Table of band gaps for crystals of space group Cmcm

This table gives the band gaps for 8 crystals of space group Cmcm. The values come from calculations with rSCAN, done in VASP 6.6.1. The crystal structures had been relaxed with PBE before these calculations. The mean atomic mass depends only on the formula, not on the calculations.

```
crystal  mean atomic mass (u)  band gap (eV)
YAlGe                      63          0.000
CaSn                       79          0.000
CdSeO4                     43          2.281
Li4GeS4                    25          2.368
MgSeO4                     28          3.506
Hf3N2O3                    76          3.746
NaMgVO4                    23          3.809
Li4GeO4                    18          4.749
```

The band gap averages 3.618 eV over the 5 crystals that contain oxygen. Over the rest it averages 0.789 eV. In most cases, a higher mean atomic mass goes with a smaller band gap. Hf3N2O3 and CdSeO4 go against this tendency. The mean atomic mass of Hf3N2O3 is higher, 76 u against 43 u. Yet its band gap is larger, 3.746 eV against 2.281 eV.